### Work function, net spin moment per atom and density of states near the Fermi level for a set of films that contain manganese

This table contains calculated values of work function, net spin moment per atom and density of states near the Fermi level for 12 films that contain manganese. All calculations were done in SIESTA 5.4.2 using LDA. The calculations used crystal structures relaxed with PBEsol.

```
crystal         crystal structure    film  work function (eV)  net moment per atom (μB)  DOS within 0.2 eV of the Fermi level (states/eV per atom)
MnNi3(111)             Cu3Au type   6.1 Å                4.96                     1.221                                                        1.5
MnFeNi2(110)                 Pmmm   6.0 Å                4.81                     1.722                                                        1.3
MnCoAs(100)                  Pmm2   8.8 Å                4.20                     1.038                                                        1.0
Mn2Sb(100)                 P4/nmm   3.9 Å                4.28                     2.223                                                        1.0
TiMnGa2(110)                 Pmmm   8.8 Å                4.45                     0.535                                                        0.9
CaMnFeAs2(100)              I-4m2   3.8 Å                4.45                     0.956                                                        0.7
MnCoGe2(100)                 C2/m   5.5 Å                4.18                     0.849                                                        0.7
MnAlGe(100)                P4/nmm   7.7 Å                4.61                     0.742                                                        0.7
CsMn2P2(101)               I4/mmm  10.9 Å                3.82                     0.826                                                        0.7
MnPdTe2(10-10)              P-3m1   3.6 Å                4.88                     0.967                                                        0.7
MnSi(001)                   P2_13   9.0 Å                4.37                     0.736                                                        0.7
Mn2Ga5(100)                P4/mbm   4.3 Å                4.39                     0.511                                                        0.6
```

Mn2Sb(100) has the largest net spin moment per atom (2.223 μB) and Mn2Ga5(100) the smallest (0.511 μB). Crystals with a higher density of states near the Fermi level mostly also have a larger net spin moment per atom. The trend is broken by TiMnGa2(110) and CaMnFeAs2(100). With 0.9 states/eV per atom, TiMnGa2(110) has a higher density of states near the Fermi level than CaMnFeAs2(100) with 0.7 states/eV per atom, but the net spin moment per atom of TiMnGa2(110) (0.535 μB) is smaller than that of CaMnFeAs2(100) (0.956 μB).